Table of density of states near the Fermi level and formation energy, calculated with rev-vdW-DF2 in VASP, covering 7 crystals of space group Amm2 that contain hydrogen.

| crystal | DOS within 0.2 eV of the Fermi level (states/eV per atom) | formation energy (eV/atom) |
|---|---|---|
| MgFeSn2H6 | 0.284 | 0.28 |
| SnPbSbH | 0.401 | 0.28 |
| MgCuSn2H6 | 0.142 | 0.25 |
| GePbH8 | 0.186 | 0.23 |
| MgNiSn2H6 | 0.107 | 0.19 |
| SnPbH8 | 0.154 | 0.17 |
| InAgH2O2 | 0.007 | -0.61 |

The formation energy broadly follows the density of states near the Fermi level: a higher density of states near the Fermi level usually comes with a higher formation energy. The trend fails for GePbH8 and MgCuSn2H6. Although the density of states near the Fermi level of GePbH8 is higher (0.186 states/eV per atom, against 0.142 states/eV per atom), its formation energy is lower, at 0.23 eV/atom against 0.25 eV/atom.